The distance to the site's neighbours and change in volume per atom of point defects in crystals that contain aluminium from calculations

Below, the table shows the distance to the site's neighbours and change in volume per atom of 10 point defects in crystals that contain aluminium, as we calculate them with r2SCAN in the unnamed code.

\begin{tabular}{lrrrr}
\hline
crystal & crystal structure & defect & mean distance to neighbours (Å) & change in volume (\%) \\
\hline
LaAlO3 & R-3c & 7.14\% Ru & 2.013 & 1.2 \\
AlGa2SbAs2 & P3m1 & 25\% Zn & 2.579 & -1.0 \\
AlRu & CsCl type & Li-doped, cell of 32 atoms & 2.581 & -0.3 \\
AlPt & P2\_13 & Au-doped, cell of 64 atoms & 2.671 & 0.3 \\
Al & I4/mmm & 6.25\% Ru & 2.759 & -2.9 \\
Al5Mo & R-3c & 3.33\% Ga & 2.786 & 0.0 \\
TiTaAl2 & P4/mmm & Ga-doped, cell of 32 atoms & 2.839 & -0.2 \\
ScAl3 & Cu3Au type & 12.5\% Ti & 2.845 & -1.3 \\
AlGa & Pm & Zn-doped, cell of 32 atoms & 2.850 & -0.2 \\
Ti2AlC & P6\_3/mmc & 25\% Sn & 3.018 & 1.9 \\
\hline
\end{tabular}

The distance to the site's neighbours ranges from 2.013 Å for LaAlO3 with 7.14% Ru up to 3.018 Å for Ti2AlC with 25% Sn. The change in volume per atom does not follow the distance to the site's neighbours in any clear way here.